Calculations with PBE in VASP give the distance to the site's neighbours and substitution energy of the 11 point defects in crystals that contain nitrogen shown in the table.

| crystal | crystal structure | defect | mean distance to neighbours (Å) | substitution energy (eV) |
|---|---|---|---|---|
| InN | wurtzite | S-doped, cell of 36 atoms | 2.5285 | −0.6 |
| NaLiN2O6 | R-3 | Ca-doped, cell of 40 atoms | 2.3346 | −1.0 |
| TaN | WC type | Bi-doped, cell of 36 atoms | 2.4400 | 6.8 |
| Al2GaN3 | P3m1 | B-doped, cell of 48 atoms | 1.6812 | 0.3 |
| AlIn5N6 | P3m1 | As-doped, cell of 36 atoms | 2.5256 | 1.1 |
| HfTi2NbN4 | P3m1 | Mo-doped, cell of 32 atoms | 2.1595 | 2.6 |
| TaNb2CN2 | P3m1 | Cl-doped, cell of 24 atoms | 2.3771 | 1.2 |
| SiGeSnN4 | Imma | Al-doped, cell of 28 atoms | 2.0219 | −1.3 |
| LiZnN | half-Heusler | Hg-doped, cell of 48 atoms | 2.4111 | 5.2 |
| Si3Ge3N8 | Imm2 | Al-doped, cell of 28 atoms | 1.9969 | 0.9 |
| Y3SiBrN4 | P-43m | Sc-doped, cell of 36 atoms | 2.4174 | 0.2 |

Within this set, the distance to the site's neighbours does not follow the substitution energy in any clear way. Only neutral defects are considered, and the reference for exchanged atoms is the pure elements.